## Point defects in crystals that contain silicon, calculated distance to the site's neighbours, gap between filled and empty levels and change in volume per atom

For 8 point defects in crystals that contain silicon, distance to the site's neighbours, gap between filled and empty levels and change in volume per atom were calculated with r2SCAN, using VASP.

\begin{tabular}{lrrrrr}
\hline
crystal & crystal structure & defect & mean distance to neighbours (Å) & gap between filled and empty levels (eV) & change in volume (\%) \\
\hline
SiGe & P3m1 & S-doped, cell of 24 atoms & 2.52 & 0.0 & 0.2 \\
Ca3SiO & Imma & Bi-doped, cell of 40 atoms & 3.42 & 0.0 & 0.8 \\
HfSiO4 & I4\_1/amd & 16.7\% Al & 1.72 & 0.0 & 1.2 \\
Si7Ge & Pm & 14.3\% P & 2.34 & 0.0 & -2.0 \\
Si3Sn & P-3m1 & Ge-doped, cell of 32 atoms & 2.46 & 0.1 & 0.4 \\
Si3N4 & I-43d & Bi-doped, cell of 28 atoms & 2.16 & 0.3 & 6.4 \\
Si3Ge & P-3m1 & Sn-doped, cell of 32 atoms & 2.52 & 0.5 & 1.6 \\
TiSi3O8 & P2/m & 12.5\% N & 1.83 & 1.4 & 1.8 \\
\hline
\end{tabular}

The change in volume per atom and the gap between filled and empty levels tend to rise together: a larger change in volume per atom mostly comes with a larger gap between filled and empty levels. Compare HfSiO4 with 16.7% Al and Ge-doped Si3Sn: the change in volume per atom is larger for HfSiO4 with 16.7% Al (1.2 %, against 0.4 %), but the gap between filled and empty levels is smaller (0.0 eV, against 0.1 eV).